**Data brief: maximum atomic spin moment and density of states near the Fermi level of crystals that contain zirconium**

The table lists the maximum atomic spin moment and density of states near the Fermi level of 7 crystals that contain zirconium, calculated with LDA in GPAW. The calculations used structures relaxed beforehand with PBE.

| crystal | max. spin moment of an atom (μB) | DOS within 0.2 eV of the Fermi level (states/eV per atom) |
|---|---|---|
| ZrCrN2 (P4/mmm) | 2.5 | 0.39 |
| ZrHfCr2N4 (Cmmm) | 2.5 | 0.37 |
| Zr3VN4 (Cmmm) | 0.8 | 0.46 |
| Zr2HfVN4 (Pmm2) | 0.8 | 0.50 |
| Zr2TiAl (Heusler) | 0.5 | 1.46 |
| Zr2CrB2 (P4/mbm) | 0.2 | 0.74 |
| Zr2MnAl (Heusler) | 0.0 | 0.52 |

The highest density of states near the Fermi level in the table belonged to Zr2TiAl (1.46 states/eV per atom), the lowest to ZrHfCr2N4 (0.37 states/eV per atom). In general, the density of states near the Fermi level was lower where the maximum atomic spin moment was larger. Zr2TiAl (maximum atomic spin moment 0.5 μB, density of states near the Fermi level 1.46 states/eV per atom) and Zr2MnAl (maximum atomic spin moment 0.0 μB, density of states near the Fermi level 0.52 states/eV per atom) did not fit: the crystal with the larger maximum atomic spin moment had the higher density of states near the Fermi level.